# Table of bulk modulus, lattice parameter a, estimated Vickers hardness and elastic constant C11 for crystals of space group P3m1

For 12 crystals of space group P3m1, the bulk modulus, lattice parameter a, estimated Vickers hardness and elastic constant C11 were calculated with PET-MAD-S 1.6+D3(BJ) in UPET 0.3.1 and collected in the table below.

<table>
<tr><th>crystal</th><th>bulk modulus (GPa)</th><th>a (Å)</th><th>estimated Vickers hardness (GPa)</th><th>C11 (GPa)</th></tr>
<tr><td>AlGa2N3</td><td>197.6</td><td>3.15</td><td>17.8</td><td>392.00</td></tr>
<tr><td>GaBPN</td><td>164.1</td><td>3.18</td><td>17.1</td><td>347.17</td></tr>
<tr><td>GeC</td><td>183.9</td><td>3.22</td><td>22.8</td><td>408.48</td></tr>
<tr><td>Al2BAsP2</td><td>92.2</td><td>3.69</td><td>8.7</td><td>161.88</td></tr>
<tr><td>Si2Ge2SnC</td><td>89.1</td><td>3.78</td><td>8.3</td><td>170.40</td></tr>
<tr><td>AlGa2P3</td><td>82.1</td><td>3.83</td><td>7.4</td><td>157.49</td></tr>
<tr><td>AlGaInP3</td><td>76.1</td><td>3.94</td><td>6.2</td><td>137.07</td></tr>
<tr><td>Ga6As5P</td><td>68.6</td><td>3.95</td><td>6.4</td><td>130.96</td></tr>
<tr><td>AlGa2As3</td><td>68.0</td><td>3.99</td><td>6.1</td><td>130.28</td></tr>
<tr><td>Ga2InSbAs2</td><td>55.4</td><td>4.17</td><td>4.5</td><td>93.51</td></tr>
<tr><td>AlGa2Sb3</td><td>52.0</td><td>4.33</td><td>4.1</td><td>94.82</td></tr>
<tr><td>AlGa2InSb4</td><td>49.2</td><td>4.37</td><td>3.9</td><td>87.03</td></tr>
</table>

Crystals with a higher estimated Vickers hardness tended to have a higher bulk modulus as well. Not every crystal followed this tendency. GeC, with an estimated Vickers hardness of 22.8 GPa, had a higher estimated Vickers hardness than AlGa2N3 (17.8 GPa), yet its bulk modulus of 183.9 GPa was lower than the 197.6 GPa of AlGa2N3. Averaged over the 3 crystals that contain antimony, the estimated Vickers hardness was 4.2 GPa, and over the rest 11.2 GPa.